Computed maximum atomic spin moments of crystals that contain iron

What you see in the table are the maximum atomic spin moments of 15 crystals that contain iron, calculated with r2SCAN using the unnamed code. The crystal structures were relaxed beforehand with PBEsol, and these calculations start from those structures. We didn't compute the mean atomic mass. It is set by the formula of each crystal.

```
crystal      structure  mean atomic mass (u)  max. spin moment of an atom (μB)
Ga2FeTe4         P-42m                   101                             3.246
Fe3CoNi5Pt3       Pmmm                    92                             3.311
Fe2Co3Pt          Pmm2                    81                             3.004
FeNi6Pt           Pmm2                    75                             3.175
MnFe2Co8Pt        Pmm2                    69                             3.232
Ti2Fe8WMo         P3m1                    69                             2.296
Fe3Co10Pt         P3m1                    68                             2.795
Fe5Pd            P-3m1                    64                             2.974
FeCu2Se2S         P3m1                    62                             2.997
Fe3Co10Pd         P3m1                    62                             2.761
FeNiSi            Cmcm                    48                             2.124
Fe2NiC              Cc                    46                             2.158
Fe4B3             C2/c                    37                             2.167
LiFeO2            R-3m                    24                             3.847
FeNiC2O6           R-3                    23                             3.519
```

If you look for a relation between the maximum atomic spin moment and the mean atomic mass here, you won't find a clear one. Ga2FeTe4 and MnFe2Co8Pt have nearly the same maximum atomic spin moment, 3.246 μB and 3.232 μB, but their mean atomic mass differs clearly: 101 u against 69 u. The maximum atomic spin moment is largest for LiFeO2 (3.847 μB) and smallest for FeNiSi (2.124 μB). These results say nothing about whether every crystal here can be made. Some are known only on paper.